The table lists the band gaps of 16 crystals that contain oxygen, calculated at the LDA level with GPAW 26.7.0. The geometries used here were obtained from an earlier relaxation with PBEsol. The mean atomic mass is not a computed quantity but follows directly from the chemical formula.

```
crystal	band gap (eV)	mean atomic mass (u)
Ba2ZrNbO6 (Fm-3m)	0.000	55
Sr2HfNbO6 (P4/mmm)	0.000	54
TiO2 (rutile)	1.710	27
Zn4SiGeO8 (P3m1)	1.896	35
ZrTi2Pb3O9 (Pm)	1.976	64
NaLaTi2O6 (I-42m)	2.064	35
Si2GeSnO8 (Cmm2)	2.367	31
In2SiGeO7 (Cm)	2.416	40
ZrNbNO3 (P2_1)	2.470	41
Hf2SiGeO8 (Cmm2)	2.609	49
Mg4Si2GeSnO12 (P1)	2.786	27
Mg2ZrTiO6 (I4mm)	2.827	28
Sr2TaGaO6 (P4/mcc)	3.197	52
HfO2 (Pbca)	3.851	70
Al2O3 (R3m)	4.118	20
HfSiO4 (I4_1/amd)	5.290	45
```

A comparison of the band gap with the mean atomic mass yields no discernible pattern across this set. For the 3 entries that contain niobium, the mean band gap amounts to 0.823 eV, as against 2.854 eV for the rest.